Calculated values of minimum direct gap and formation energy for crystals that contain tantalum

Using GPAW, we computed the minimum direct gap and formation energy of 6 crystals that contain tantalum at the r2SCAN level. The results are listed in the table. The mean atomic mass is determined by the composition and is therefore not an outcome of the calculations.

```
crystal    structure  minimum direct gap (eV)  mean atomic mass (u)  formation energy (eV/atom)
ScTaO4           P-1                    4.039                    48                      −3.465
TaNbO5        Pmc2_1                    3.182                    51                      −2.905
TaNbO5        P2_1/m                    3.355                    51                      −2.994
YScTaNbO8         P2                    4.392                    45                      −3.462
La2YTaO7        Cmmm                    3.867                    60                      −3.579
TaSN            C2/m                    1.876                    76                      −0.994
```

A higher formation energy is, for most of the crystals, accompanied by a smaller minimum direct gap. For YScTaNbO8 and La2YTaO7 the trend is reversed: YScTaNbO8 has the higher formation energy of the two (−3.462 eV/atom against −3.579 eV/atom), while its minimum direct gap is larger (4.392 eV against 3.867 eV). Of all entries, the formation energy is highest for TaSN, at −0.994 eV/atom, and lowest for La2YTaO7, at −3.579 eV/atom.